I calculated the work function and surface energy of 15 films with (11-20) faces with PBE, using VASP, and the values are collected below.

```
crystal,crystal structure,film,work function (eV),surface energy (J/m²)
HfNbC2(11-20),R-3m,4.8 Å,3.76,3.43
HfTiC2(11-20),R-3m,8.0 Å,3.84,3.47
HfWN2(11-20),P-6m2,8.9 Å,4.02,1.64
SnPbBi2(11-20),P3m1,10.1 Å,4.02,0.29
Li2ZnSi3(11-20),P3m1,8.1 Å,4.07,0.76
InCuAgPd(11-20),P3m1,4.6 Å,4.31,0.82
Sb(11-20),R-3m,17.5 Å,4.33,0.45
MgPtO2(11-20),R-3m,4.5 Å,4.44,0.92
NiPdBiSb(11-20),P3m1,6.2 Å,4.44,0.78
GeC(11-20),R-3m,8.1 Å,4.53,1.35
TiNiSi4(11-20),R-3m,7.3 Å,4.54,1.41
Ni2PtSi6(11-20),P-3m1,3.9 Å,4.57,1.12
MoSiC2(11-20),R3m,7.8 Å,4.57,1.82
Re(11-20),hcp,6.9 Å,4.64,3.21
Pd2Ir2SiGe(11-20),P3m1,8.2 Å,4.82,1.44
```

The surface energy and the work function do not appear to be related in any clear way here. The mean work function is 3.87 eV for the 3 crystals that contain hafnium and 4.44 eV for the remaining ones. At the top of the range in work function is Pd2Ir2SiGe(11-20) with 4.82 eV, at the bottom HfNbC2(11-20) with 3.76 eV.